## Results for crystals of space group Pmm2, effective hole masses

Below are the effective hole masses for 7 crystals of space group Pmm2, calculated with mBJ as implemented in VASP 6.6.1. Before these calculations, all structures had been relaxed with r2SCAN. The mean atomic mass in the table is not a calculated result but follows directly from the formula.

| crystal | hole mass (mₑ) | mean atomic mass (u) |
|---|---|---|
| In3AsP2 | 0.22 | 80.2 |
| NbPb2AsO6 | 0.29 | 67.8 |
| Zn4Te2SeS | 0.37 | 78.5 |
| NbAlPb2O6 | 0.59 | 63.0 |
| ZrSn2Pb3O9 | 0.88 | 72.9 |
| CaTi2PbO6 | 1.63 | 43.9 |
| CaSn2PbO6 | 2.29 | 58.1 |

On the whole, a higher mean atomic mass goes along with a smaller effective hole mass in this set. One pair that goes against the trend is Zn4Te2SeS and NbPb2AsO6. The mean atomic mass is 78.5 u for Zn4Te2SeS and 67.8 u for NbPb2AsO6, while the effective hole mass is 0.37 mₑ and 0.29 mₑ, so the effective hole mass of Zn4Te2SeS is larger despite its higher mean atomic mass. Of all the entries, CaSn2PbO6 shows the largest effective hole mass (2.29 mₑ) and In3AsP2 the smallest (0.22 mₑ).